# Crystals of the NiAs type: linear thermal expansion coefficient at 300 K and elastic constant C33

The linear thermal expansion coefficient at 300 K and elastic constant C33 below are computed values. We got them with PBEsol in Quantum ESPRESSO 7.5, for 14 crystals of the NiAs type.

| crystal | linear thermal expansion at 300 K (×10⁻⁶/K) | C33 (GPa) |
|---|---|---|
| AlAg | 18.0 | 202 |
| AuSn | 13.9 | 171 |
| PdTe | 12.1 | 172 |
| NiAs | 11.7 | 242 |
| PdSb | 11.6 | 187 |
| RhTe | 11.1 | 234 |
| TiS | 9.9 | 330 |
| AlRh | 9.8 | 361 |
| PtSn | 9.3 | 309 |
| VAs | 9.3 | 303 |
| TiAs | 8.0 | 211 |
| VP | 7.5 | 378 |
| NbC | 5.4 | 566 |
| TaN | 4.6 | 675 |

The linear thermal expansion coefficient at 300 K runs from 4.6 ×10⁻⁶/K for TaN up to 18.0 ×10⁻⁶/K for AlAg. Put the linear thermal expansion coefficient at 300 K next to the elastic constant C33. Mostly, when one goes up, the other goes down. But look at TiS and TiAs. TiS has the larger linear thermal expansion coefficient at 300 K, 9.9 ×10⁻⁶/K against 8.0 ×10⁻⁶/K. Yet its elastic constant C33 is higher: 330 GPa against 211 GPa.